We calculated the density of states near the Fermi level and work function of 12 films that contain silicon with r2SCAN, using VASP 6.6.1, and collect the results in the table below. The geometries underlying these results were relaxed with PBEsol in a preceding step.

| crystal | crystal structure | film | DOS within 0.2 eV of the Fermi level (states/eV per atom) | work function (eV) |
|---|---|---|---|---|
| Ti2SiGe3(100) | C2 | 4.3 Å | 0.67 | 4.502 |
| TiSi2(001) | Fddd | 12.7 Å | 0.52 | 3.651 |
| TiMoSi4(001) | P2/c | 5.9 Å | 0.51 | 4.830 |
| ZrSi2(110) | Cmcm | 14.3 Å | 0.30 | 3.039 |
| CaSi(001) | Cmcm | 7.7 Å | 0.45 | 3.534 |
| CoNiSiGe(100) | P2_1 | 4.5 Å | 0.58 | 4.662 |
| YRu2Si2(100) | I4/mmm | 6.2 Å | 0.62 | 4.417 |
| YTaSi2(010) | Pmc2_1 | 5.3 Å | 0.77 | 3.410 |
| NbSi2(0001) | P6_222 | 6.6 Å | 0.81 | 4.085 |
| Ni2SiGe(100) | P2_1 | 13.7 Å | 0.37 | 4.680 |
| Li2Si(11-20) | R-3m | 8.6 Å | 0.18 | 3.241 |
| TiPtSi2(010) | Pmn2_1 | 16.4 Å | 0.42 | 4.126 |

The largest work function in the table belongs to TiMoSi4(001) (4.830 eV) and the smallest work function to ZrSi2(110) (3.039 eV). The work function does not follow the density of states near the Fermi level in any clear way across the table. Averaged over the 3 crystals that contain germanium, the work function is 4.615 eV, against 3.815 eV for the others. TiSi2(001) and TiMoSi4(001) have nearly the same density of states near the Fermi level (0.52 states/eV per atom and 0.51 states/eV per atom) but clearly different values of the work function (3.651 eV and 4.830 eV).